**Log entry: net spin moment per atom and density of states near the Fermi level of sheets that contain vanadium**

This entry collects 7 sheets that contain vanadium. For each one I list the net spin moment per atom and density of states near the Fermi level, calculated in Quantum ESPRESSO at the LDA level. Before these runs, the structures were relaxed with PBE+D3(BJ).

| crystal | form | net moment per atom (μB) | DOS within 0.2 eV of the Fermi level (states/eV per atom) |
|---|---|---|---|
| VS2 | single layer | 0.0 | 0.788 |
| VClO | 2 layers | 0.7 | 0.896 |
| TaVTe4 | 2 layers | 0.1 | 0.708 |
| VSe2 | 2 layers | 0.0 | 0.772 |
| V2CO2 | 3 layers | 0.1 | 0.825 |
| VAsBr | single layer | 0.3 | 1.115 |
| VTeSe | 2 layers | 0.2 | 0.805 |

The net spin moment per atom and the density of states near the Fermi level tend to rise together in this table, although a few rows break the pattern. I note TaVTe4 as an exception. Against VS2, it has the larger net spin moment per atom (0.1 μB against 0.0 μB), while its density of states near the Fermi level is lower (0.708 states/eV per atom against 0.788 states/eV per atom).